A table of mean nearest-neighbour distance, band gap and effective electron mass for crystals of space group R32 that contain oxygen

For this table we took 14 crystals of space group R32 that contain oxygen and ran PBEsol calculations in VASP 6.6.1 to get their mean nearest-neighbour distance, band gap and effective electron mass. Unlike the other columns, the mean atomic mass needed no calculation, since the formula fixed it.

| crystal | mean nearest-neighbour distance (Å) | band gap (eV) | mean atomic mass (u) | electron mass (mₑ) |
|---|---|---|---|---|
| BaHfBi2O6 | 2.145 | 0.6 | 83 | 0.56 |
| SnPbBi2O6 | 2.134 | 0.8 | 84 | 1.37 |
| Mg3Zn3SeO5 | 2.003 | 0.8 | 36 | 0.18 |
| Sc2SnPbO6 | 2.040 | 1.0 | 51 | 1.63 |
| Y2SnPbO6 | 2.103 | 1.1 | 60 | 4.43 |
| Na2TaNO6 | 1.679 | 1.2 | 34 | 2.00 |
| AlIn3O6 | 2.013 | 1.7 | 47 | 0.20 |
| KLiNb2O6 | 2.068 | 1.9 | 33 | 0.48 |
| BaY2HfO6 | 2.111 | 2.5 | 59 | 0.48 |
| LaLuIn2O6 | 2.152 | 2.6 | 64 | 0.39 |
| AlGa3O6 | 1.915 | 3.3 | 33 | 0.27 |
| YScO3 | 2.144 | 4.4 | 36 | 2.14 |
| AlGaB2O6 | 1.497 | 4.6 | 21 | 0.69 |
| SiO2 | 1.623 | 5.6 | 20 | 0.57 |

For mean nearest-neighbour distance, the range ran from 1.497 Å for AlGaB2O6 up to 2.152 Å for LaLuIn2O6. As a tendency rather than a strict rule, the crystals with the larger mean nearest-neighbour distances also had the higher mean atomic masses.

One exception was KLiNb2O6 against Mg3Zn3SeO5. KLiNb2O6 had the larger mean nearest-neighbour distance (2.068 Å against 2.003 Å), yet its mean atomic mass was lower, 33 u against 36 u. Likewise, when we put YScO3 next to Y2SnPbO6, YScO3 had the larger mean nearest-neighbour distance at 2.144 Å compared with 2.103 Å, but for mean atomic mass it was the other way round from what the trend suggested, with 36 u for YScO3 being lower than 60 u for Y2SnPbO6. The mean nearest-neighbour distance alone did not settle the mean atomic mass. LaLuIn2O6 at 2.152 Å and YScO3 at 2.144 Å were close in mean nearest-neighbour distance, yet their mean atomic masses were 64 u and 36 u.